The table below lists the effective hole mass and formation energy of 17 crystals that contain tantalum, all calculated with PBE in SIESTA 5.4.2.

| crystal | structure | hole mass (mₑ) | formation energy (eV/atom) |
|---|---|---|---|
| Ba2TaBiO6 | Fm-3m | 0.371 | -2.594 |
| TaPb2BiO6 | Amm2 | 0.656 | -1.778 |
| NaLiTa2O4 | P-3m1 | 0.681 | -2.337 |
| K2TaNbO6 | P4mm | 1.504 | -2.687 |
| KLiTa2O6 | R3m | 1.554 | -2.784 |
| Lu2TaNbO8 | C2 | 1.769 | -3.234 |
| Y2TaNbO8 | C2 | 1.797 | -3.294 |
| YTaO4 | P2_1 | 1.797 | -3.236 |
| LaTaO4 | P2/c | 1.892 | -3.409 |
| ScTaO4 | I-4m2 | 1.905 | -3.252 |
| ScTaO4 | P2_1/c | 1.911 | -3.329 |
| Ta2NbPO10 | Pm | 1.927 | -2.407 |
| YScTa2O8 | I-4 | 1.931 | -3.264 |
| KLi2Ta2Nb2AgO12 | R3 | 2.222 | -2.454 |
| NaLiTa2O6 | R32 | 2.323 | -2.791 |
| Y2TaBiO7 | Imma | 2.450 | -2.856 |
| Na2TaSbO6 | P2_1/c | 3.050 | -2.049 |

Knowing the formation energy of a crystal here tells us little about its effective hole mass. Splitting the table helps: the 3 crystals that contain bismuth average 1.159 mₑ in effective hole mass, while the others average 1.876 mₑ. The largest effective hole mass in the table is that of Na2TaSbO6, at 3.050 mₑ. At the other end stands Ba2TaBiO6, with 0.371 mₑ.